This memo covers 14 crystals that contain antimony. Their formation energy and volume per atom were calculated with VASP using PBE, and the results are tabulated below.

| crystal | formation energy (eV/atom) | volume per atom (Å³) |
|---|---|---|
| Y3Al3InSbN8 (Pm) | -0.921 | 14.31 |
| VFeSb (half-Heusler) | -0.217 | 16.18 |
| Mn3Pt5SnSb (R-3m) | -0.273 | 16.69 |
| CdPdPtSb (P3m1) | -0.331 | 20.78 |
| LaCuSbO (P4/nmm) | -1.694 | 20.86 |
| Tm4Fe3Sb8 (I222) | -0.524 | 23.37 |
| Na5Sb5P6H2 (Cm) | -0.072 | 23.80 |
| KAg2SbS4 (I-42m) | -0.381 | 26.59 |
| Al3Sb2P (Cm) | -0.270 | 26.72 |
| Ga7Sb4As3 (R3m) | -0.209 | 27.37 |
| Al3Ga2Sb4As (R3m) | -0.203 | 28.78 |
| Ga3In3Sb5N (Cm) | -0.021 | 29.12 |
| Al3Ga4InSb8 (P3m1) | -0.135 | 30.90 |
| Al2Ga2InSb5 (Cm) | -0.148 | 31.29 |

Crystals whose formation energy is higher mostly show a larger volume per atom as well. This does not hold for every pair. VFeSb has the higher formation energy (-0.217 eV/atom against -0.524 eV/atom for Tm4Fe3Sb8), yet its volume per atom is smaller: 16.18 Å³ against 23.37 Å³. Na5Sb5P6H2 and Ga7Sb4As3 are a further exception: Na5Sb5P6H2 has the higher formation energy (-0.072 eV/atom against -0.209 eV/atom), yet its volume per atom, at 23.80 Å³, is smaller than that of Ga7Sb4As3 at 27.37 Å³.